## Table of volume per atom and elastic constant C44 for crystals that contain lithium

Each of the 9 crystals that contain lithium in the table was calculated with r2SCAN in GPAW, and the columns give the resulting volume per atom and elastic constant C44.

| crystal | structure | volume per atom (Å³) | C44 (GPa) |
|---|---|---|---|
| SrLi2GeS4 | I-42m | 21.14 | 26.69 |
| LiLuRhSb | F-43m | 17.53 | 73.96 |
| Li3SbTe4 | P-43m | 39.39 | 2.44 |
| LiMgPd2 | Heusler | 14.50 | 52.65 |
| Li2Pt | P6/mmm | 13.53 | 17.07 |
| Li6MnCl8 | Fm-3m | 18.25 | 22.60 |
| NaLi5Bi2 | P3m1 | 22.87 | 13.24 |
| LiTl | Fd-3m | 21.68 | 15.62 |
| NaLi5Sb2 | P3m1 | 21.44 | 15.08 |

The volume per atom generally runs against the elastic constant C44: a higher elastic constant C44 mostly comes with a smaller volume per atom. SrLi2GeS4 has a higher elastic constant C44 than Li2Pt (26.69 GPa against 17.07 GPa), yet its volume per atom is larger: 21.14 Å³ against 13.53 Å³. Of all entries, Li3SbTe4 has the largest volume per atom, 39.39 Å³, and Li2Pt the smallest, 13.53 Å³.